**Defect formation energy and maximum gap near the Fermi level of point defects in crystals that contain antimony: calculated values**

Calculated values of the defect formation energy and maximum gap near the Fermi level are reported here for 10 point defects in crystals that contain antimony. All calculations were carried out in GPAW at the PBE+D3(BJ) level.

```
crystal,crystal structure,defect,defect formation energy (eV),max. gap near the Fermi level (eV)
ScSb3Te6,R3m,"Te vacancy (site 3 of 6), cell of 29 atoms",3.363,0.220
Bi2Sb2Te3Se3,R3m,"Sb vacancy (site 2 of 2), cell of 29 atoms",2.265,0.272
BiSbSe2,P3m1,"Se vacancy (site 4 of 6), cell of 35 atoms",1.865,0.239
BiSb3Te4Se2,Pm,"Sb vacancy (site 2 of 3), cell of 29 atoms",1.849,0.283
BiSb3Te3Se3,R3m,"Sb vacancy (site 1 of 3), cell of 29 atoms",1.783,0.213
BiSb3Te6,R3m,"Sb vacancy (site 2 of 3), cell of 29 atoms",1.732,0.326
Sb4Te5S,P1,"Sb vacancy (site 2 of 4), cell of 29 atoms",1.641,0.211
Sb4Te5Se,Pm,"Sb vacancy (site 3 of 4), cell of 29 atoms",1.615,0.272
Sb4S4I3Br,Pm,"I-on-S antisite (site 3 of 4), cell of 24 atoms",1.138,1.193
Sb2TeSeS,R3m,"S interstitial, cell of 36 atoms",1.041,0.240
```

The maximum gap near the Fermi level ranges from 0.211 eV for the Sb vacancy in Sb4Te5S to 1.193 eV for the I-on-S antisite in Sb4S4I3Br. The defect formation energy does not follow the maximum gap near the Fermi level in any clear way here. The mean maximum gap near the Fermi level is 0.548 eV for the 3 crystals that contain sulfur and 0.261 eV for all others.

The defect energies are calculated for neutral defects, with atoms exchanged with the pure elements.